# On the maximum atomic spin moment and mean nearest-neighbour distance of crystals of space group R32 that contain oxygen

This table holds calculated maximum atomic spin moment and mean nearest-neighbour distance for 8 crystals of space group R32 that contain oxygen, obtained with r2SCAN in the unnamed code.

```
crystal    max. spin moment of an atom (μB)  mean nearest-neighbour distance (Å)
TiAl2BiO6                              0.77                                 1.95
LaTiAl2O6                              0.77                                 1.95
Ba6Ni5O15                              1.64                                 2.03
CrBiO3                                 2.47                                 2.08
AlFeO3                                 3.79                                 1.90
GaFeO3                                 3.79                                 1.93
ScFeO3                                 3.82                                 2.00
InFeO3                                 3.85                                 2.04
```

The values showed no evident connection between mean nearest-neighbour distance and maximum atomic spin moment. In the series AlFeO3 1.90 Å, GaFeO3 1.93 Å, InFeO3 2.04 Å, where one element moved down its group, the mean nearest-neighbour distance rose at each step. The mean nearest-neighbour distance ranged from 1.90 Å for AlFeO3 to 2.08 Å for CrBiO3.